## Maximum atomic spin moment and density in crystals that contain cobalt from calculations

Here, 7 crystals that contain cobalt are listed with their maximum atomic spin moment and density. Each value was computed with WC in SIESTA.

| crystal | max. spin moment of an atom (μB) | density (g/cm³) |
|---|---|---|
| CoRu3 (Imm2) | 0.4 | 11.81 |
| HfCo (CsCl type) | 0.5 | 13.17 |
| CoCuAgSn (F-43m) | 0.8 | 9.75 |
| In2Co2NiAu (P3m1) | 1.0 | 11.47 |
| CoNi2 (P-3m1) | 1.7 | 9.37 |
| FeCo3 (Pmmm) | 2.5 | 9.04 |
| AlFe2Co3 (P-3m1) | 2.8 | 7.76 |

AlFe2Co3 has a maximum atomic spin moment of 2.8 μB. This is the largest maximum atomic spin moment in the table. CoRu3 has the smallest maximum atomic spin moment, at 0.4 μB. The columns for maximum atomic spin moment and density show a trend. The density mostly decreases as the maximum atomic spin moment increases. One exception can be seen when HfCo is compared with CoRu3. HfCo has the larger maximum atomic spin moment, 0.5 μB against 0.4 μB. But its density is higher, 13.17 g/cm³ against 11.81 g/cm³.